This entry gives ionisation energy and surface energy for 11 films that contain carbon. The values come from PBEsol calculations in GPAW 26.7.0.

```json
[
  {"crystal": "TiC(110)", "crystal structure": "zinc blende", "film": "6.7 Å", "ionisation energy (eV)": 3.81, "surface energy (J/m²)": 2.057},
  {"crystal": "VGaC2(11-20)", "crystal structure": "R3m", "film": "9.8 Å", "ionisation energy (eV)": 4.52, "surface energy (J/m²)": 1.985},
  {"crystal": "Si2C(110)", "crystal structure": "Imma", "film": "5.1 Å", "ionisation energy (eV)": 4.27, "surface energy (J/m²)": 1.270},
  {"crystal": "Si2CSO(010)", "crystal structure": "Cc", "film": "12.3 Å", "ionisation energy (eV)": 6.11, "surface energy (J/m²)": 1.091},
  {"crystal": "Si4GeC(010)", "crystal structure": "Imm2", "film": "3.6 Å", "ionisation energy (eV)": 4.40, "surface energy (J/m²)": 0.992},
  {"crystal": "GeSnPb3C3(11-20)", "crystal structure": "P3m1", "film": "9.9 Å", "ionisation energy (eV)": 4.65, "surface energy (J/m²)": 0.859},
  {"crystal": "GeSn2C(11-20)", "crystal structure": "R3m", "film": "7.8 Å", "ionisation energy (eV)": 4.29, "surface energy (J/m²)": 0.642},
  {"crystal": "SiGe2C(11-20)", "crystal structure": "P3m1", "film": "7.0 Å", "ionisation energy (eV)": 4.57, "surface energy (J/m²)": 0.534},
  {"crystal": "NaC(110)", "crystal structure": "I4_1/acd", "film": "4.7 Å", "ionisation energy (eV)": 4.65, "surface energy (J/m²)": 0.407},
  {"crystal": "Sr2Li2TeC(100)", "crystal structure": "Pmn2_1", "film": "6.2 Å", "ionisation energy (eV)": 2.96, "surface energy (J/m²)": 0.298},
  {"crystal": "Cs2PtC2(11-20)", "crystal structure": "P-3m1", "film": "11.2 Å", "ionisation energy (eV)": 2.07, "surface energy (J/m²)": 0.273}
]
```

- Si2CSO(010) has the highest ionisation energy in the table, 6.11 eV. Cs2PtC2(11-20) has the lowest ionisation energy, 2.07 eV.
- No clear trend connects surface energy with ionisation energy for these crystals.
- Split the table by whether the crystals contain silicon. The 4 that do have a mean ionisation energy of 4.84 eV. The others average 3.85 eV.